For each of 10 films that contain magnesium, we calculated the ionisation energy and minimum direct gap with r2SCAN, using VASP. The structures were not relaxed with the method used for these calculations. They come from an earlier relaxation with PBEsol.

| crystal | crystal structure | film | ionisation energy (eV) | minimum direct gap (eV) |
|---|---|---|---|---|
| MgO(110) | rock salt | 7.4 Å | 4.8 | 2.5 |
| MgSiN2(11-20) | P3m1 | 7.7 Å | 4.9 | 2.1 |
| MgZnHg3Te5(100) | Imm2 | 6.8 Å | 5.2 | 1.3 |
| MgGeAs2(110) | I-42d | 8.4 Å | 5.4 | 1.1 |
| MgCd4Te3Se2(100) | I-4m2 | 4.5 Å | 5.6 | 2.3 |
| Mg3Te2S(11-20) | P3m1 | 6.5 Å | 5.9 | 2.8 |
| MgZn3O4(010) | Cm | 4.9 Å | 6.0 | 2.3 |
| MgTe(11-20) | wurtzite | 6.8 Å | 6.1 | 3.3 |
| MgSe(11-20) | wurtzite | 4.2 Å | 6.7 | 3.8 |
| NaMgF3(100) | Pnma | 8.2 Å | 8.5 | 6.8 |

The minimum direct gap ranges from 1.1 eV for MgGeAs2(110) to 6.8 eV for NaMgF3(100). There is a general trend for the minimum direct gap and the ionisation energy to rise together, although it does not hold for every crystal. The trend has exceptions. MgO(110) has a larger minimum direct gap than MgGeAs2(110) (2.5 eV against 1.1 eV), yet its ionisation energy, 4.8 eV, is lower than that of MgGeAs2(110), 5.4 eV.